Single layers compared by maximum atomic spin moment and work function

This entry collects the maximum atomic spin moment and work function of 16 single layers. All values come from PBEsol calculations run in VASP 6.6.1.

| crystal | max. spin moment of an atom (μB) | work function (eV) |
|---|---|---|
| NiCuO4 | 0.264 | 7.55 |
| CrSbS4 | 2.549 | 6.05 |
| TaVSn2S8 | 1.173 | 5.80 |
| TiFeCl6 | 3.549 | 5.69 |
| Ti2VSnSe4S4 | 1.028 | 5.58 |
| FeNi2Cl6 | 3.546 | 5.52 |
| Zr2V2Se5S3 | 0.907 | 5.42 |
| ZrHfV2Se5S3 | 0.931 | 5.41 |
| NiPS3 | 1.066 | 5.18 |
| NbVTe4 | 1.056 | 5.06 |
| VSbTe4 | 1.192 | 4.98 |
| VAlTe4 | 1.131 | 4.96 |
| TiBr3 | 0.833 | 4.88 |
| FeRuSeC | 1.084 | 4.71 |
| MnPTe3 | 1.921 | 4.36 |
| MnAlP2S6 | 3.784 | 4.05 |

At 3.784 μB, the maximum atomic spin moment of MnAlP2S6 is the largest listed, whereas that of NiCuO4, at 0.264 μB, is the smallest. Within this table there is no discernible connection between the work function and the maximum atomic spin moment.